# Crystals that contain aluminium: calculated density and volume per atom

This memo covers 7 crystals that contain aluminium. Their density and volume per atom come from PBE calculations run in VASP and are given in the table that follows.

| crystal | structure | density (g/cm³) | volume per atom (Å³) |
|---|---|---|---|
| Lu3ScAl2Ga2O12 | R3 | 7.278 | 10.90 |
| SrLuAl4Ge4 | P2/m | 5.025 | 21.84 |
| NbAl3C4 | Cmmm | 4.517 | 10.20 |
| ZrAl5C6 | C2/m | 3.952 | 10.44 |
| AlGaPN | I2_12_12_1 | 3.834 | 15.34 |
| AlB5N6 | R3 | 3.418 | 6.68 |
| Al3C2F | P-4m2 | 3.135 | 10.95 |

Of the crystals listed, SrLuAl4Ge4 has the largest volume per atom (21.84 Å³) and AlB5N6 has the smallest volume per atom (6.68 Å³). Comparing the volume per atom column with the density column, we find no clear pattern between the two. Density follows directly from two numbers, the mean atomic mass and the volume per atom, as their ratio. Using u and Å³, the ratio times 1.6605 is the density in g/cm³. These results do not establish that each crystal can be made. Some of them exist only as calculated structures.